The density of states at the Fermi level and Fermi velocity given here for 7 crystals of space group P-3m1 are calculated values (r2SCAN, VASP 6.6.1). Atomic positions and cell parameters were taken from earlier relaxations with PBE. The column of mean atomic masses follows from the formulas and requires no calculation of the crystals.

```
crystal  DOS at the Fermi level (states/eV per atom)  mean Fermi velocity (×10⁵ m/s)  mean atomic mass (u)
HfTiN2                                         0.365                            4.36                  63.6
HfWN2                                          0.167                            4.34                  97.6
HfMoN2                                         0.241                            4.12                  75.6
HfVN2                                          0.358                            3.93                  64.4
CrWSb2                                         0.653                            3.35                 119.8
VWSb2                                          1.115                            2.35                 119.6
HfRuN2                                         0.529                            2.00                  76.9
```

The highest Fermi velocity in the table is found for HfTiN2, with 4.36 ×10⁵ m/s. The lowest Fermi velocity is that of HfRuN2, with 2.00 ×10⁵ m/s. For most pairs of crystals in the table, the one with the higher density of states at the Fermi level has the lower Fermi velocity. One deviation concerns HfTiN2 and HfMoN2: with 0.365 states/eV per atom against 0.241 states/eV per atom, HfTiN2 has the higher density of states at the Fermi level, yet its Fermi velocity, 4.36 ×10⁵ m/s, is higher than the 4.12 ×10⁵ m/s of HfMoN2.